**Crystals of two elements: elastic constant C12, elastic constant C11 and mean nearest-neighbour distance**

Listed below are 17 crystals of two elements with their elastic constant C12, elastic constant C11 and mean nearest-neighbour distance, as calculated with rev-vdW-DF2 in CP2K 2026.2.

| crystal | structure | C12 (GPa) | C11 (GPa) | mean nearest-neighbour distance (Å) |
|---|---|---|---|---|
| TaGe | zinc blende | 86.11 | 99.5 | 2.530 |
| NbAs | I4_1md | 137.43 | 265.6 | 2.640 |
| CuCl | zinc blende | 52.10 | 61.0 | 2.335 |
| Ti2Si | R-3m | 91.94 | 117.8 | 2.472 |
| RbF | rock salt | 10.98 | 63.5 | 2.834 |
| SrO | rock salt | 44.62 | 176.1 | 2.598 |
| GeSn | wurtzite | 28.13 | 84.1 | 2.694 |
| AlNi | CsCl type | 139.78 | 203.9 | 2.497 |
| CeO2 | fluorite | 96.30 | 322.6 | 2.366 |
| NbB2 | P6/mmm | 118.47 | 579.7 | 2.009 |
| Li3Y | Fm-3m | 22.64 | 20.6 | 3.123 |
| WO3 | P4/nmm | 198.22 | 345.0 | 1.827 |
| WO2 | P6_3/mmc | 178.46 | 544.0 | 2.039 |
| ScCu | CsCl type | 73.16 | 135.8 | 2.803 |
| Sb2Se3 | R-3m | 23.51 | 88.4 | 2.886 |
| TiS2 | CdI2 type | 30.66 | 147.8 | 2.423 |
| HfRu | CsCl type | 110.12 | 392.0 | 2.798 |

The table showed a tendency for crystals of larger mean nearest-neighbour distance to have a lower elastic constant C12. An exception was NbAs: its mean nearest-neighbour distance of 2.640 Å was larger than the 2.335 Å of CuCl, yet its elastic constant C12, 137.43 GPa, was higher than that of CuCl, 52.10 GPa.

Another exception was found for HfRu and TiS2. Although HfRu had the larger mean nearest-neighbour distance, at 2.798 Å compared with 2.423 Å for TiS2, its elastic constant C12 (110.12 GPa) was higher than that of TiS2 (30.66 GPa). The mean nearest-neighbour distance was almost equal for NbAs (2.640 Å) and SrO (2.598 Å), whereas the elastic constant C12 was distinctly different (137.43 GPa and 44.62 GPa).